**Calculated density of states near the Fermi level, substitution energy and distance to the site's neighbours of point defects in crystals that contain palladium**

The table below holds the density of states near the Fermi level, substitution energy and distance to the site's neighbours of 8 point defects in crystals that contain palladium, obtained from r2SCAN calculations performed in VASP.

| crystal | crystal structure | defect | DOS within 0.4 eV of the Fermi level (states/eV per atom) | substitution energy (eV) | mean distance to neighbours (Å) |
|---|---|---|---|---|---|
| CaPd2Ge2 | I4/mmm | Pb-doped, cell of 25 atoms | 0.433 | 0.79 | 2.776 |
| PdPtTe2Se2 | Pm | P-doped, cell of 24 atoms | 0.310 | 0.47 | 2.387 |
| SrPd2Ge2 | I4/mmm | Si-doped, cell of 25 atoms | 0.515 | -0.11 | 2.463 |
| Pd | fcc | Cu-doped, cell of 27 atoms | 1.659 | -0.30 | 2.730 |
| LiPd2Sn | Heusler | Fe-doped, cell of 32 atoms | 0.385 | 1.66 | 2.688 |
| SrPd2As2 | I4/mmm | Ba-doped, cell of 25 atoms | 0.424 | 0.11 | 3.412 |
| PdTe | NiAs type | Cl-doped, cell of 32 atoms | 0.515 | -0.06 | 2.901 |
| Ti2Pd | I4/mmm | Au-doped, cell of 27 atoms | 0.713 | 0.38 | 2.760 |

Among these crystals, the density of states near the Fermi level of Cu-doped Pd is highest, at 1.659 states/eV per atom. That of P-doped PdPtTe2Se2 is lowest, at 0.310 states/eV per atom. In most cases, the density of states near the Fermi level is lower where the substitution energy is higher. Au-doped Ti2Pd departs from this trend: its substitution energy of 0.38 eV exceeds the -0.11 eV of Si-doped SrPd2Ge2, yet its density of states near the Fermi level of 0.713 states/eV per atom is higher than the 0.515 states/eV per atom of Si-doped SrPd2Ge2. All defects are neutral, and their energies refer to atoms exchanged with the pure elements.